Below are density of states near the Fermi level, mean nearest-neighbour distance and surface energy of 16 films that contain nickel. We calculated them with VASP 6.6.1 at the PBEsol level.

\begin{tabular}{lrrrrr}
\hline
crystal & crystal structure & film & DOS within 0.2 eV of the Fermi level (states/eV per atom) & mean nearest-neighbour distance (Å) & surface energy (J/m²) \\
\hline
Al6Ni(11-20) & R-3m & 5.6 Å & 0.41 & 2.5960 & 1.3 \\
Hf2Ni3Si4(110) & Cmce & 7.2 Å & 0.49 & 2.3579 & 2.2 \\
In3Ni2(10-10) & P-3m1 & 7.5 Å & 0.49 & 2.5341 & 1.4 \\
NiCuTeSe(11-20) & R3m & 7.3 Å & 0.53 & 2.3661 & 0.3 \\
NiCu4(10-11) & R-3m & 8.6 Å & 0.55 & 2.4393 & 2.0 \\
Al4Ni3(001) & C2/m & 9.0 Å & 0.55 & 2.3768 & 1.6 \\
TiAl2CoNi2(010) & Amm2 & 8.3 Å & 0.58 & 2.4190 & 1.9 \\
CoNiMoSi3(11-20) & R3m & 7.5 Å & 0.64 & 2.2919 & 2.1 \\
Ti3TaAl6Ni2(100) & P2/m & 20.2 Å & 0.72 & 2.5472 & 1.8 \\
TiNiSi2(100) & Pmmn & 3.8 Å & 0.75 & 2.3300 & 1.6 \\
LaZnNi(10-10) & P-62m & 12.3 Å & 0.80 & 2.6557 & 1.3 \\
AlNiRu(001) & Cmcm & 7.5 Å & 1.01 & 2.4920 & 2.3 \\
FeNi5(110) & Pmmm & 8.0 Å & 1.25 & 2.4226 & 2.3 \\
Ni3Sn(111) & Cu3Au type & 8.5 Å & 1.28 & 2.5225 & 1.7 \\
Ni3Pd(110) & Pmmm & 8.3 Å & 1.74 & 2.4409 & 2.0 \\
NiRu(11-20) & R-3m & 5.2 Å & 2.04 & 2.4453 & 3.0 \\
\hline
\end{tabular}

We see no clear pattern between mean nearest-neighbour distance and surface energy in this set.